## Table of volume per atom and band gap for crystals of space group P6_3mc

The volume per atom and band gap shown here for 18 crystals of space group P6_3mc come from PBE calculations run in VASP 6.6.1. The mean atomic mass column comes straight from the chemical formula, not from the calculations.

<table>
<tr><th>crystal</th><th>mean atomic mass (u)</th><th>volume per atom (Å³)</th><th>band gap (eV)</th></tr>
<tr><td>Ge2Sn</td><td>88</td><td>23.54</td><td>0.0</td></tr>
<tr><td>Ge7Sn</td><td>78</td><td>25.41</td><td>0.0</td></tr>
<tr><td>B2Se</td><td>34</td><td>14.63</td><td>0.0</td></tr>
<tr><td>HgTe</td><td>164</td><td>36.80</td><td>0.0</td></tr>
<tr><td>Rh</td><td>103</td><td>16.54</td><td>0.0</td></tr>
<tr><td>PtICl</td><td>119</td><td>41.72</td><td>0.0</td></tr>
<tr><td>Zr3H</td><td>69</td><td>18.38</td><td>0.0</td></tr>
<tr><td>AlIn2As3</td><td>80</td><td>27.45</td><td>0.0</td></tr>
<tr><td>CdHg2Se3</td><td>125</td><td>30.47</td><td>0.0</td></tr>
<tr><td>CdHg2Te3</td><td>149</td><td>36.66</td><td>0.0</td></tr>
<tr><td>SnH</td><td>60</td><td>24.06</td><td>0.2</td></tr>
<tr><td>PbSe</td><td>143</td><td>31.25</td><td>0.7</td></tr>
<tr><td>Ga3AsP2</td><td>58</td><td>21.80</td><td>0.9</td></tr>
<tr><td>TiClF</td><td>34</td><td>17.91</td><td>1.1</td></tr>
<tr><td>AlGa2P3</td><td>43</td><td>20.86</td><td>1.4</td></tr>
<tr><td>Mg2CdTe3</td><td>91</td><td>35.11</td><td>1.5</td></tr>
<tr><td>Al2GaP3</td><td>36</td><td>20.83</td><td>1.5</td></tr>
<tr><td>Be3Te2Se</td><td>60</td><td>21.11</td><td>2.1</td></tr>
</table>

The volume per atom ranges from 14.63 Å³ for B2Se up to 41.72 Å³ for PtICl. The volume per atom and the mean atomic mass mostly move together, so a larger volume per atom usually means a higher mean atomic mass. SnH and Rh go against the trend. With 24.06 Å³ against 16.54 Å³, SnH has the larger volume per atom, yet its mean atomic mass of 60 u is lower than the 103 u of Rh. For the 3 crystals that contain mercury, the mean volume per atom comes to 34.64 Å³. The remaining crystals average 24.04 Å³.